### A table of computed maximum gap near the Fermi level, maximum shift of a host atom and outward shift of the neighbours for point defects in crystals that contain tin

We calculated the maximum gap near the Fermi level, maximum shift of a host atom and outward shift of the neighbours of 6 point defects in crystals that contain tin with HSE06. The runs were done in the unnamed plane-wave code. The table below collects the results.

\begin{tabular}{lrrrrr}
\hline
crystal & crystal structure & defect & max. gap near the Fermi level (eV) & max. shift of a host atom (Å) & mean outward shift of neighbours (Å) \\
\hline
Si4GeSnC4 & I-4 & Si-on-Sn antisite, cell of 40 atoms & 1.688 & 0.215 & -0.2 \\
CdSiSnO5 & C2/c & Si vacancy, cell of 47 atoms & 1.282 & 0.749 & -0.1 \\
Mg2SnPbSe4 & Pmm2 & Se vacancy (site 2 of 4), cell of 31 atoms & 0.709 & 0.398 & -0.1 \\
Sn3Pb3Te4Se2 & P-1 & Se-on-Sn antisite (site 2 of 2), cell of 36 atoms & 0.492 & 0.443 & 0.1 \\
SiGe4SnN8 & I-4 & Ge vacancy, cell of 27 atoms & 1.466 & 0.231 & 0.1 \\
CdSnO3 & R3c & Sn-on-Cd antisite, cell of 40 atoms & 1.565 & 0.143 & 0.1 \\
\hline
\end{tabular}

- In most cases, the crystals with a larger maximum shift of a host atom have a smaller maximum gap near the Fermi level.
- The Si-on-Sn antisite in Si4GeSnC4 and the Sn-on-Cd antisite in CdSnO3 run against this trend. The Si-on-Sn antisite in Si4GeSnC4 has the larger maximum shift of a host atom (0.215 Å against 0.143 Å). Yet its maximum gap near the Fermi level is larger (1.688 eV against 1.565 eV).
- At 0.749 Å, the Si vacancy in CdSiSnO5 shows the largest maximum shift of a host atom of the set. The Sn-on-Cd antisite in CdSnO3 shows the smallest, with 0.143 Å.